None of the values in this table are measured. The mean nearest-neighbour distance and minimum optical phonon frequency of these 9 crystals of space group Cmmm that contain selenium come from MACE-MPA-0 calculations carried out in MACE.

| crystal | mean nearest-neighbour distance (Å) | min. optical phonon at Γ (cm⁻¹) |
|---|---|---|
| Mg6Te5Se | 2.886 | -91.30 |
| NaLiTa2Se6 | 2.644 | -149.04 |
| TaBiSe4 | 2.615 | -59.86 |
| TaSbSe4 | 2.604 | -74.50 |
| TaInSe4 | 2.590 | -27.63 |
| SiSnSe4 | 2.537 | -58.60 |
| TiNbSe4 | 2.529 | 23.95 |
| NbCrSe4 | 2.500 | 24.75 |
| Ta2Se5 | 2.497 | -28.08 |

The mean nearest-neighbour distance runs from 2.497 Å for Ta2Se5 up to 2.886 Å for Mg6Te5Se. Here mean nearest-neighbour distance and minimum optical phonon frequency tend to go in opposite directions: where the mean nearest-neighbour distance is larger, the minimum optical phonon frequency is mostly lower. A counterexample is TiNbSe4, which has a larger mean nearest-neighbour distance than Ta2Se5 (2.529 Å against 2.497 Å) and still a minimum optical phonon frequency that is higher (23.95 cm⁻¹ against -28.08 cm⁻¹). SiSnSe4 and TiNbSe4 have nearly the same mean nearest-neighbour distance, 2.537 Å and 2.529 Å, but clearly different minimum optical phonon frequencies: -58.60 cm⁻¹ and 23.95 cm⁻¹. The frequencies in the phonon table are real except for the negative ones, which mark imaginary frequencies. A single imaginary frequency is enough to show that the structure is not stable in this form.